## Crystals of space group P-3m1 compared by mean nearest-neighbour distance, density and formation energy

Calculations with MACE-MPA-0 in MACE 0.3.16 supplied the mean nearest-neighbour distance, density and formation energy for the 16 crystals of space group P-3m1 listed here. The column for mean atomic mass stands apart from the others, since it is obtained from the formula alone.

| crystal | mean atomic mass (u) | mean nearest-neighbour distance (Å) | density (g/cm³) | formation energy (eV/atom) |
|---|---|---|---|---|
| SrNbAl2O6 | 33.05 | 1.9224 | 4.5 | −2.760 |
| YGaCu2O4 | 43.71 | 1.9347 | 5.2 | −1.875 |
| ScTlCu2O4 | 55.05 | 1.9367 | 6.3 | −1.599 |
| TiMo3N4 | 48.97 | 2.1610 | 8.2 | −0.706 |
| TiNb2MoN4 | 48.21 | 2.1766 | 7.7 | −0.962 |
| ZrHf2Pb3O9 | 80.92 | 2.2220 | 9.2 | −2.653 |
| Ba3ZrNb2O9 | 55.53 | 2.2546 | 6.3 | −3.051 |
| Hf2TaC2N | 95.99 | 2.2619 | 13.6 | −1.216 |
| Cs2SiPbO4 | 70.64 | 2.4535 | 6.6 | −1.130 |
| Al2FeCo3 | 47.77 | 2.4573 | 6.8 | −0.404 |
| Ni4Bi3Sb | 122.93 | 2.6561 | 10.5 | −0.092 |
| Ba2TiNbS6 | 60.78 | 2.6571 | 4.3 | −1.561 |
| Ge3SeS2 | 60.16 | 2.7467 | 4.7 | −0.200 |
| In2Au2Pd | 146.00 | 2.7856 | 11.3 | −0.215 |
| Hg2PbS3 | 117.43 | 2.8323 | 8.4 | −0.144 |
| SrMg2Bi2 | 110.84 | 3.0678 | 5.6 | −0.587 |

The largest mean nearest-neighbour distance in the table belongs to SrMg2Bi2 (3.0678 Å), the smallest to SrNbAl2O6 (1.9224 Å). As a rule, though not without exceptions, the mean nearest-neighbour distance rises with the mean atomic mass. One departure from the rule concerns ZrHf2Pb3O9 and Al2FeCo3. Although ZrHf2Pb3O9 has the higher mean atomic mass (80.92 u, compared with 47.77 u), its mean nearest-neighbour distance of 2.2220 Å is smaller than the 2.4573 Å of Al2FeCo3. The comparison of Hf2TaC2N with Ge3SeS2 yields a further exception. Here Hf2TaC2N shows the higher mean atomic mass, 95.99 u against 60.16 u for Ge3SeS2, and still its mean nearest-neighbour distance is smaller, namely 2.2619 Å rather than 2.7467 Å.